Computed minimum direct gap and ionisation energy for a set of films that contain scandium

The table lists the minimum direct gap and ionisation energy of 15 films that contain scandium. We calculate all values with LDA in CP2K 2026.2. A preceding relaxation with r2SCAN provides the crystal structures used here.

| crystal | crystal structure | film | minimum direct gap (eV) | ionisation energy (eV) |
|---|---|---|---|---|
| YSc4N5(100) | I4/m | 7.2 Å | 1.02 | 3.882 |
| ScGa3C3(11-20) | P-6m2 | 6.9 Å | 0.50 | 3.962 |
| ScGaO3(001) | Pnma | 5.0 Å | 2.85 | 6.897 |
| ScAlN2(110) | P4/mmm | 15.0 Å | 1.03 | 3.938 |
| ScAl2InN4(11-20) | P3m1 | 8.3 Å | 1.46 | 5.040 |
| Sc4AlInN6(010) | C2/m | 14.0 Å | 0.55 | 3.794 |
| Sc3AlN4(010) | C2/m | 7.7 Å | 0.56 | 3.768 |
| ScInO3(0001) | R-3 | 19.1 Å | 2.86 | 6.564 |
| ScTlS2(11-20) | P6_3/mmc | 9.3 Å | 1.30 | 4.557 |
| YSc2InN4(100) | I4/mmm | 4.6 Å | 1.17 | 3.877 |
| ScGaCu2O4(11-20) | P-3m1 | 6.2 Å | 1.04 | 4.903 |
| YScInN3(110) | I4mm | 4.7 Å | 0.58 | 3.948 |
| ScOF(010) | P2_1/c | 5.1 Å | 2.82 | 4.170 |
| Sc5GaN6(010) | C2/m | 9.4 Å | 1.16 | 3.939 |
| Sc4InN5(010) | Immm | 6.8 Å | 0.75 | 4.212 |

The highest ionisation energy belongs to ScGaO3(001) (6.897 eV) and the lowest ionisation energy to Sc3AlN4(010) (3.768 eV). The ionisation energy and the minimum direct gap follow a common trend: where the ionisation energy is higher, the minimum direct gap is usually larger too. One exception is ScGa3C3(11-20): its ionisation energy is higher than that of YSc2InN4(100) (3.962 eV against 3.877 eV), yet its minimum direct gap is smaller (0.50 eV against 1.17 eV). Averaged over the 4 crystals that contain oxygen, the ionisation energy is 5.633 eV. The other crystals give a mean of 4.083 eV.